## Table of Fermi velocity and volume per atom for crystals that contain tantalum

Calculations with SCAN in VASP gave the Fermi velocity and volume per atom of 10 crystals that contain tantalum, which are listed in the table.

```
crystal   structure  mean Fermi velocity (×10⁵ m/s)  volume per atom (Å³)
TaNbGe         P3m1                           5.266                 17.85
TaW            Cmme                           6.072                 16.39
TaAl         P4/mmm                           6.077                 16.30
TaW2         I4/mmm                           8.587                 16.07
TaPd           R-3m                           5.229                 16.00
Ta3Ni    Cu3Au type                           3.742                 15.92
TaPt2        I4/mmm                           5.565                 15.72
TaRu      CsCl type                           3.211                 15.50
TiTaRu2      P4/mmm                           3.200                 14.76
TaCo3    Cu3Au type                           3.229                 11.50
```

Where the volume per atom was larger, the Fermi velocity was mostly higher too. Not every pair followed it. TaNbGe had a larger volume per atom than TaW2 (17.85 Å³ against 16.07 Å³), but a Fermi velocity of 5.266 ×10⁵ m/s, which was lower than the 8.587 ×10⁵ m/s of TaW2. Likewise, TaPd had a larger volume per atom than TaPt2, 16.00 Å³ compared with 15.72 Å³. Its Fermi velocity, at 5.229 ×10⁵ m/s, was nevertheless lower than the 5.565 ×10⁵ m/s recorded for TaPt2. TaW2 and Ta3Ni showed that a similar volume per atom (16.07 Å³ against 15.92 Å³) need not mean a similar Fermi velocity: they had 8.587 ×10⁵ m/s and 3.742 ×10⁵ m/s. The highest Fermi velocity in the table belonged to TaW2 (8.587 ×10⁵ m/s), the lowest to TiTaRu2 (3.200 ×10⁵ m/s).